### Mean nearest-neighbour distance, product of resistivity and mean free path and electron mean free path at 300 K of crystals that contain tungsten

This update covers 11 crystals that contain tungsten, with the mean nearest-neighbour distance, product of resistivity and mean free path and electron mean free path at 300 K of each calculated with r2SCAN in the unnamed code.

```json
[
  {"crystal": "Ta2WMo (Heusler)", "mean nearest-neighbour distance (Å)": 2.790, "resistivity × mean free path (×10⁻¹⁶ Ω m²)": 6.6, "electron mean free path at 300 K (nm)": 12.08},
  {"crystal": "WMo3 (Immm)", "mean nearest-neighbour distance (Å)": 2.732, "resistivity × mean free path (×10⁻¹⁶ Ω m²)": 7.0, "electron mean free path at 300 K (nm)": 14.33},
  {"crystal": "TiW3 (P4/mmm)", "mean nearest-neighbour distance (Å)": 2.731, "resistivity × mean free path (×10⁻¹⁶ Ω m²)": 7.2, "electron mean free path at 300 K (nm)": 10.87},
  {"crystal": "TaWMoN3 (R3)", "mean nearest-neighbour distance (Å)": 2.188, "resistivity × mean free path (×10⁻¹⁶ Ω m²)": 7.4, "electron mean free path at 300 K (nm)": 2.33},
  {"crystal": "WP (NiAs type)", "mean nearest-neighbour distance (Å)": 2.458, "resistivity × mean free path (×10⁻¹⁶ Ω m²)": 10.4, "electron mean free path at 300 K (nm)": 5.41},
  {"crystal": "VWN (R3m)", "mean nearest-neighbour distance (Å)": 2.067, "resistivity × mean free path (×10⁻¹⁶ Ω m²)": 10.7, "electron mean free path at 300 K (nm)": 2.79},
  {"crystal": "NbW2CN2 (Cm)", "mean nearest-neighbour distance (Å)": 2.174, "resistivity × mean free path (×10⁻¹⁶ Ω m²)": 12.6, "electron mean free path at 300 K (nm)": 7.35},
  {"crystal": "Ta2RuW (Heusler)", "mean nearest-neighbour distance (Å)": 2.762, "resistivity × mean free path (×10⁻¹⁶ Ω m²)": 23.3, "electron mean free path at 300 K (nm)": 35.08},
  {"crystal": "ZrWC2 (P-6m2)", "mean nearest-neighbour distance (Å)": 2.221, "resistivity × mean free path (×10⁻¹⁶ Ω m²)": 26.7, "electron mean free path at 300 K (nm)": 13.14},
  {"crystal": "WP2 (C2/m)", "mean nearest-neighbour distance (Å)": 2.386, "resistivity × mean free path (×10⁻¹⁶ Ω m²)": 27.7, "electron mean free path at 300 K (nm)": 5.64},
  {"crystal": "WMoSi4 (P4/mmm)", "mean nearest-neighbour distance (Å)": 2.588, "resistivity × mean free path (×10⁻¹⁶ Ω m²)": 55.8, "electron mean free path at 300 K (nm)": 42.32}
]
```

Where the mean nearest-neighbour distance is larger, the electron mean free path at 300 K is usually longer too. A case that breaks the pattern is Ta2WMo next to WMoSi4. Its mean nearest-neighbour distance is larger, 2.790 Å compared with 2.588 Å, and still its electron mean free path at 300 K is shorter, 12.08 nm compared with 42.32 nm. For the 3 crystals that contain nitrogen, the electron mean free path at 300 K comes to 4.16 nm on average, against 17.36 nm for the remaining ones.